Crystals of space group P3_221 and their effective electron mass and lattice parameter a

For 7 crystals of space group P3_221 we calculated the effective electron mass and lattice parameter a with PBE+D3(BJ) in CP2K 2026.2, and the table collects those values. The mean atomic mass isn't something we calculated. It follows directly from the formula.

```
crystal  electron mass (mₑ)  mean atomic mass (u)   a (Å)
GeSe2                   0.4                 76.86  6.0644
GeS2                    0.5                 45.58  5.7858
AlSbO4                  0.5                 35.46  5.1043
GeO2                    0.4                 34.88  4.9935
AlAsO4                  0.5                 27.65  4.9686
AlPO4                   0.5                 20.33  4.8920
SiO2                    0.5                 20.03  4.9201
```

For lattice parameter a, the two ends are GeSe2 at 6.0644 Å and AlPO4 at 4.8920 Å. Now compare lattice parameter a with mean atomic mass: crystals with a larger lattice parameter a mostly have a higher mean atomic mass too.

Not every crystal fits, though. SiO2 has a lattice parameter a of 4.9201 Å against 4.8920 Å for AlPO4, but its mean atomic mass, at 20.03 u, is lower than the 20.33 u of AlPO4. For the lattice parameter a, the 3 crystals that contain germanium give a mean of 5.6146 Å, and all the others a mean of 4.9713 Å.